Please find below the volume per atom and birefringence of 7 crystals that contain germanium, which I calculated with PBEsol in Quantum ESPRESSO.

| crystal | structure | volume per atom (Å³) | birefringence, extraordinary less ordinary index |
|---|---|---|---|
| CsKGeF6 | P3m1 | 17.6 | −0.0198 |
| HfTi2GeO8 | P3 | 24.4 | −0.0188 |
| Hf5GeN8 | F-43m | 12.6 | 0.0000 |
| HfPdGe | half-Heusler | 18.7 | 0.0000 |
| GeO2 | P6_322 | 17.6 | 0.0092 |
| TiGeO4 | P321 | 19.3 | 0.0148 |
| GeO2 | P3_221 | 13.6 | 0.0340 |

There is no evident connection between the volume per atom and the birefringence among these crystals.